Listed below are the calculated band gap, Young's modulus, bulk modulus and Debye temperature of 8 crystals that contain fluorine. The calculations were done with PBEsol in VASP 6.6.1.

```
crystal,structure,band gap (eV),Young's modulus (GPa),bulk modulus (GPa),elastic Debye temperature (K)
SrCa2F6,P-3m1,7.0,99.24,83.41,442.95
LiZnF3,Pnma,4.0,89.12,81.47,436.10
CaF2,Pnma,7.7,86.09,79.83,439.48
Na2LiF3,Immm,6.6,84.32,54.80,520.04
CdPbF4,P4/mmm,2.9,68.43,91.71,251.21
Na2IF,P4/mmm,4.0,29.08,21.24,215.10
NaO3F,P2_13,2.7,27.82,28.06,298.34
CsRbNa2Be2F8,P3,6.3,24.31,25.74,224.87
```

In most cases, a higher bulk modulus goes together with a higher Young's modulus. CdPbF4 is an exception to this trend: its bulk modulus is higher than that of LiZnF3 (91.71 GPa against 81.47 GPa), yet its Young's modulus is lower (68.43 GPa against 89.12 GPa). Of all entries, CdPbF4 shows the highest bulk modulus, at 91.71 GPa, while Na2IF shows the lowest bulk modulus, at 21.24 GPa.